Listed are 10 crystals of space group P-3m1 and their Poisson's ratio and longitudinal speed of sound. The calculations used PET-OMat-S and were carried out in UPET.

```
crystal,Poisson's ratio,longitudinal speed of sound (km/s)
MgPb2S3,0.28,3.9
Co6AgIr,0.33,4.8
Hf8Al4CN3,0.23,5.1
Sc2TiRu3,0.33,5.6
Co3B,0.36,5.9
ZrHfMoN3,0.34,6.2
Co2PdSi6,0.35,6.2
MnMoP2,0.24,6.8
NiMoP2,0.27,7.0
Zr7WN8,0.30,7.0
```

Among these crystals, Co3B has the highest Poisson's ratio (0.36) and Hf8Al4CN3 the lowest Poisson's ratio (0.23). Between the longitudinal speed of sound and the Poisson's ratio, this table shows no clear connection.